Calculations with PBEsol, run in VASP, supplied the effective electron mass and band gap of the 7 crystals that contain copper collected in the table below. The structures themselves were not optimized in this step but had already been relaxed with PBE. The mean atomic mass shown alongside follows from the formula alone and is not a calculated result.

| crystal | mean atomic mass (u) | electron mass (mₑ) | band gap (eV) |
|---|---|---|---|
| InCuGeS4 (I-4) | 54.18 | 0.186 | 1.05 |
| Rb5CuSe3 (P-62m) | 80.87 | 0.218 | 0.36 |
| SrCuBiSe3 (Cmcm) | 99.51 | 0.265 | 1.07 |
| In2CuSe3Br (P1) | 87.14 | 0.151 | 0.51 |
| Mg4Cu4AsP3 (P-43m) | 43.27 | 0.070 | 0.46 |
| SrCuBiO3 (Cmcm) | 68.02 | 0.428 | 1.35 |
| Cu2SiO3 (Cmc2_1) | 33.86 | 0.725 | 1.28 |

Of all the crystals listed, Cu2SiO3 has the largest effective electron mass, namely 0.725 mₑ, and Mg4Cu4AsP3 the smallest, namely 0.070 mₑ. Broadly speaking, a larger effective electron mass goes hand in hand with a larger band gap in this table. The comparison between Rb5CuSe3 and In2CuSe3Br breaks the pattern. The effective electron mass is 0.218 mₑ for Rb5CuSe3 and 0.151 mₑ for In2CuSe3Br, but the band gap of Rb5CuSe3, 0.36 eV, is smaller than the 0.51 eV found for In2CuSe3Br.

With PBEsol, calculated band gaps tend to come out smaller than those found in measurements.